Using VASP with PW91, we computed the densities of states near the Fermi level of 15 crystals of space group P4/mmm. The results are listed in the table. All crystals had first been relaxed with PBE, and these structures were then used for the calculations. No calculation was needed for the mean atomic mass, as it was obtained from the formula of each crystal.

| crystal | DOS within 0.2 eV of the Fermi level (states/eV per atom) | mean atomic mass (u) |
|---|---|---|
| MnFeNi6 | 0.794 | 58 |
| Ba2VAlSe6 | 0.736 | 83 |
| Ba2AlAsSe6 | 0.674 | 85 |
| Ba2AlPSe6 | 0.616 | 81 |
| Zn2AlNi3 | 0.482 | 56 |
| LaTiSO2 | 0.408 | 50 |
| LuYTi2O6 | 0.392 | 46 |
| SiGePb4 | 0.321 | 155 |
| Ba2NbAlSe6 | 0.315 | 87 |
| AgAu | 0.295 | 152 |
| ZrTaC2 | 0.289 | 74 |
| SrCaTa2O6 | 0.245 | 59 |
| Zn2AlCu3 | 0.234 | 58 |
| Ba2TaAlSe6 | 0.221 | 96 |
| LiInO | 0.160 | 46 |

Across the table, the density of states near the Fermi level did not follow the mean atomic mass in any clear way. MnFeNi6 and SrCaTa2O6 had almost the same mean atomic mass (58 u and 59 u), but their density of states near the Fermi level differed clearly, at 0.794 states/eV per atom and 0.245 states/eV per atom. Splitting the table into the 3 crystals that contain tantalum and the rest gave a mean density of states near the Fermi level of 0.252 states/eV per atom for the first group and 0.452 states/eV per atom for the second. Going down the group in the series Ba2VAlSe6 0.736 states/eV per atom, Ba2NbAlSe6 0.315 states/eV per atom, Ba2TaAlSe6 0.221 states/eV per atom, the density of states near the Fermi level fell each time.